## Density, maximum zone-centre phonon frequency without LO shift and mean nearest-neighbour distance of crystals of three elements

We used CP2K with PBE+D4 to calculate the density, maximum zone-centre phonon frequency without LO shift and mean nearest-neighbour distance of 7 crystals of three elements, and the table summarizes what came out.

```
crystal  structure  density (g/cm³)  max. phonon at Γ, no LO shift (cm⁻¹)  mean nearest-neighbour distance (Å)
B4PN3         Imm2              2.3                                  1533                                 1.51
AlBN2        P-6m2              2.3                                  1207                                 1.65
AlBP2        P-6m2              2.2                                   726                                 2.09
AlBAs2       P-6m2              3.7                                   566                                 2.20
GaAlAs2      P-4m2              4.5                                   374                                 2.46
Al2SbAs      P-4m2              4.0                                   364                                 2.53
GaInSe2      P-6m2              5.3                                   280                                 2.56
```

Across the table, the maximum zone-centre phonon frequency without LO shift ranges from 280 cm⁻¹ for GaInSe2 to 1533 cm⁻¹ for B4PN3. Here the order by mean nearest-neighbour distance and the order by maximum zone-centre phonon frequency without LO shift run exactly opposite, with no exceptions.